A table of formation energy, Young's modulus and lattice parameter a for crystals of space group F-43m that contain lead

I calculated the formation energy, Young's modulus and lattice parameter a of 7 crystals of space group F-43m that contain lead with PET-OMat-S, using UPET 0.3.1, and the values are collected below.

| crystal | formation energy (eV/atom) | Young's modulus (GPa) | a (Å) |
|---|---|---|---|
| YMgAuPb | -0.55 | 46.5 | 7.23 |
| LiInPtPb | -0.32 | 29.9 | 6.84 |
| NaInPtPb | -0.21 | 36.4 | 6.99 |
| Li2CuPb | -0.21 | 61.7 | 6.45 |
| TiCuPbH6 | 0.23 | 59.9 | 7.36 |
| CrCoIrPb | 0.37 | 131.2 | 6.30 |
| Fe2CoPb | 0.37 | 119.4 | 6.10 |

In general, where the formation energy is higher, the Young's modulus tends to be higher too. An exception to this tendency: LiInPtPb has a formation energy of -0.32 eV/atom, above the -0.55 eV/atom of YMgAuPb, but its Young's modulus (29.9 GPa) is lower than that of YMgAuPb (46.5 GPa).